Table of minimum direct gap and formation energy for crystals of space group Imm2

The table lists the minimum direct gap and formation energy of 12 crystals of space group Imm2, calculated with LAK in VASP 6.6.1.

| crystal | minimum direct gap (eV) | formation energy (eV/atom) |
|---|---|---|
| ZrTiPb2O6 | 3.272 | -2.7586 |
| TiSnPb2O6 | 3.190 | -2.2086 |
| Hf2SiGeO8 | 3.340 | -3.0203 |
| Zr2SiGeO8 | 3.124 | -2.9257 |
| Ti2SiGeO8 | 2.080 | -2.8315 |
| SiGeSn2O8 | 2.708 | -2.0862 |
| Si2Ge | 1.682 | 0.0230 |
| Al3AsPN | 1.075 | -0.6609 |
| YScGaN3 | 2.228 | -1.2625 |
| Si2Sn | 1.177 | 0.1604 |
| Ga3In2As5 | 0.496 | -0.4555 |
| HfTiPb2O6 | 3.243 | -2.8052 |

A higher formation energy tends to go with a smaller minimum direct gap, although not in every case. One departure from the trend concerns ZrTiPb2O6 and Zr2SiGeO8. The formation energy is -2.7586 eV/atom for ZrTiPb2O6 and -2.9257 eV/atom for Zr2SiGeO8, while the minimum direct gap is 3.272 eV and 3.124 eV respectively, so the minimum direct gap of ZrTiPb2O6 is larger. The minimum direct gap is largest for Hf2SiGeO8, with 3.340 eV, and smallest for Ga3In2As5, with 0.496 eV. The mean minimum direct gap is 2.994 eV for the 7 crystals that contain oxygen and 1.332 eV for all other crystals in the table. Ti2SiGeO8 and HfTiPb2O6 have nearly the same formation energy (-2.8315 eV/atom and -2.8052 eV/atom) but clearly different values of the minimum direct gap, at 2.080 eV and 3.243 eV.